### Elastic constant C44, transverse speed of sound, bulk modulus and density: results for crystals that contain rhodium

Here are the calculated elastic constant C44, transverse speed of sound, bulk modulus and density of 13 crystals that contain rhodium. Method: MACE-MPA-0, run in MACE.

| crystal | structure | C44 (GPa) | transverse speed of sound (km/s) | bulk modulus (GPa) | density (g/cm³) |
|---|---|---|---|---|---|
| Li8RhO6 | P6_3cm | 39.61 | 3.404 | 76.05 | 2.88 |
| Ti5Al6Rh | P4/mmm | 115.60 | 4.013 | 130.20 | 4.42 |
| TiAlNiRh | P4mm | 77.13 | 2.754 | 179.69 | 7.26 |
| In3Rh2 | P-3m1 | 42.13 | 2.197 | 96.59 | 9.17 |
| Mn2Ni3Rh3 | P-4m2 | 123.47 | 3.213 | 193.56 | 9.59 |
| Co3Rh | R-3m | 92.83 | 3.377 | 209.60 | 9.65 |
| Co2Rh | CdI2 type | 105.30 | 3.474 | 224.82 | 9.88 |
| Ni2Rh7 | P-31m | 109.39 | 3.316 | 260.95 | 11.34 |
| TaCo2Rh | P4/mmm | 165.81 | 3.235 | 266.33 | 12.70 |
| Rh6WMo | P-6m2 | 123.44 | 3.395 | 314.75 | 12.99 |
| TaRh3 | Cu3Au type | 176.69 | 3.323 | 282.84 | 13.67 |
| Ta6RhIr | Pm-3 | 77.13 | 2.329 | 302.28 | 16.89 |
| PtRhW6 | P4/mmm | 92.42 | 1.950 | 283.03 | 18.64 |

Of all crystals here, Rh6WMo has the highest bulk modulus (314.75 GPa) and Li8RhO6 the lowest bulk modulus (76.05 GPa). The density and the bulk modulus mostly go together: a higher density usually means a higher bulk modulus.

PtRhW6 and Rh6WMo break the trend. With 18.64 g/cm³, the density of PtRhW6 is higher than the 12.99 g/cm³ of Rh6WMo. The bulk modulus of PtRhW6 is lower, though: 283.03 GPa against 314.75 GPa. The 3 crystals that contain tantalum have a mean bulk modulus of 283.82 GPa. For the others, the mean is 196.92 GPa.